We calculated the minimum direct gap, electron affinity and ionisation energy for 12 films that contain oxygen and collected the results in the table below. The method was PBE, and the program was CP2K.

| crystal | crystal structure | film | minimum direct gap (eV) | electron affinity (eV) | ionisation energy (eV) |
|---|---|---|---|---|---|
| Zn2CdO3(010) | Imm2 | 10.2 Å | 0.83 | 5.3 | 6.126 |
| BiAsO4(001) | I4_1/a | 11.9 Å | 2.43 | 5.2 | 7.390 |
| BaHgO2(11-20) | R-3m | 8.4 Å | 2.45 | 2.0 | 4.190 |
| TaNbO5(100) | Pmn2_1 | 3.9 Å | 2.88 | 4.0 | 6.777 |
| Cd2SnO4(010) | – | 10 Å, Cd at the surface | 0.53 | 5.2 | 5.764 |
| LiTaO3(0001) | R-3 | 14.5 Å | 4.54 | 2.3 | 6.843 |
| MgGeO3(001) | C2/m | 5.7 Å | 1.55 | 5.2 | 6.706 |
| MgTiO3(0001) | R-3 | 4.7 Å | 2.47 | 1.9 | 4.094 |
| HfGeN2O(010) | Cc | 12.5 Å | 1.81 | 2.8 | 4.566 |
| HfO2(001) | – | 8 Å, O at the surface | 4.34 | 3.0 | 7.371 |
| YBiO3(11-20) | P3m1 | 3.8 Å | 3.53 | 2.2 | 5.491 |
| In2O3(0001) | R-3c | 14.8 Å | 1.12 | 5.3 | 6.453 |

Looking down the minimum direct gap column, we found the largest value for LiTaO3(0001) (4.54 eV) and the smallest for Cd2SnO4(010) (0.53 eV). Next we compared the minimum direct gap with the electron affinity. Crystals with a larger minimum direct gap mostly had a smaller electron affinity, though not in every case.

The trend did not hold for every pair. HfO2(001) had the larger minimum direct gap (4.34 eV against 2.45 eV), yet its electron affinity (3.0 eV) was larger than that of BaHgO2(11-20) (2.0 eV). With a minimum direct gap of 2.43 eV, BiAsO4(001) was almost level with MgTiO3(0001) at 2.47 eV. The electron affinity, however, was 5.2 eV for BiAsO4(001) and 1.9 eV for MgTiO3(0001).